Results for films that contain titanium: electron affinity and surface energy

I ran LDA calculations in SIESTA for 7 films that contain titanium, and the table gives the resulting electron affinity and surface energy.

```
crystal,crystal structure,film,electron affinity (eV),surface energy (J/m²)
TiO2(001),C2/m,12.7 Å,4.5,0.847
ZrTiO4(001),I4_1/a,7.8 Å,4.4,1.440
HfTiO4(100),I-4m2,7.8 Å,4.0,1.009
Ti2C(110),Fd-3m,4.3 Å,3.7,2.341
Li2TiF6(001),P4_2/mnm,8.9 Å,3.7,0.484
NaTiAsCl(11-20),R3m,7.0 Å,3.1,0.447
Sr2TiSnO6(100),I4/m,5.5 Å,2.3,1.299
```

There was no clear trend between the surface energy and the electron affinity in this set. The smallest electron affinity belonged to Sr2TiSnO6(100) (2.3 eV) and the largest electron affinity to TiO2(001) (4.5 eV).